**Crystals of space group P3m1: minimum direct gaps**

I ran G0W0@HSE06 calculations in VASP for 12 crystals of space group P3m1, and the table collects their minimum direct gaps. All structures come from an earlier relaxation with PBEsol. The mean atomic mass is not a calculated result. It follows from the formula.

```
crystal    mean atomic mass (u)  minimum direct gap (eV)
AlBN2                      16.5                    7.260
ScBN2                      20.9                    3.431
GaBN2                      27.1                    5.337
Al2InBN4                   29.5                    2.643
ScAl2InN4                  33.7                    3.049
Al2GaInN4                  36.8                    2.757
InBN2                      38.4                    2.111
YAl2InN4                   39.2                    2.687
ZnHgSeS                    94.3                    1.504
HgSnS2                     95.9                    1.983
HgPtS2                    114.9                    1.980
HgPbSeS                   129.7                    1.558
```

The largest minimum direct gap in the table belongs to AlBN2 (7.260 eV), the smallest to ZnHgSeS (1.504 eV). As a rule, the higher the mean atomic mass, the smaller the minimum direct gap, although the trend is not strict.

One case against the trend: for Al2GaInN4 the mean atomic mass is 36.8 u and the minimum direct gap is 2.757 eV, for Al2InBN4 the mean atomic mass is 29.5 u and the minimum direct gap is 2.643 eV. The higher mean atomic mass here comes with the larger minimum direct gap. Mean minimum direct gap: 4.156 eV for the 5 crystals that contain boron, 2.217 eV for all others. I find a steady drop in minimum direct gap along AlBN2 7.260 eV, GaBN2 5.337 eV, InBN2 2.111 eV, as one element moves down its group.